For 11 crystals that contain carbon, the density of states near the Fermi level and Fermi velocity were calculated with RPBE. The calculations were performed with SIESTA, and the results are collected in the table. The structures used here were obtained from a previous relaxation with PBEsol. The mean atomic mass is not a calculated quantity. It follows directly from the chemical formula.

| crystal | mean atomic mass (u) | DOS within 0.2 eV of the Fermi level (states/eV per atom) | mean Fermi velocity (×10⁵ m/s) |
|---|---|---|---|
| WC (Cmcm) | 97.93 | 0.42 | 7.2 |
| TiVCN (R3m) | 31.21 | 0.41 | 4.4 |
| TaC (WC type) | 96.48 | 0.81 | 3.7 |
| TaMoCO (P3m1) | 76.23 | 0.52 | 3.8 |
| TiMoC (P3m1) | 51.94 | 0.62 | 2.1 |
| MoC (WC type) | 53.98 | 0.21 | 5.7 |
| TaNbC2 (P4/mmm) | 74.47 | 0.33 | 8.7 |
| ZrHfCN (R3m) | 73.93 | 0.23 | 8.6 |
| TaMoCS (P3m1) | 80.24 | 0.43 | 5.2 |
| TiMoC2 (P-6m2) | 41.96 | 0.40 | 5.7 |
| TiCrC2 (R-3m) | 30.97 | 0.47 | 2.9 |

Where the density of states near the Fermi level is higher, the Fermi velocity is mostly lower. One deviation from the trend is found when TaNbC2 is compared with MoC: with a higher density of states near the Fermi level (0.33 states/eV per atom against 0.21 states/eV per atom), TaNbC2 nevertheless has a Fermi velocity that is higher (8.7 ×10⁵ m/s against 5.7 ×10⁵ m/s). The Fermi velocity ranges from 2.1 ×10⁵ m/s for TiMoC to 8.7 ×10⁵ m/s for TaNbC2. Among the crystals in the table, 4 contain titanium. Their mean Fermi velocity is 3.8 ×10⁵ m/s, while that of the others is 6.1 ×10⁵ m/s.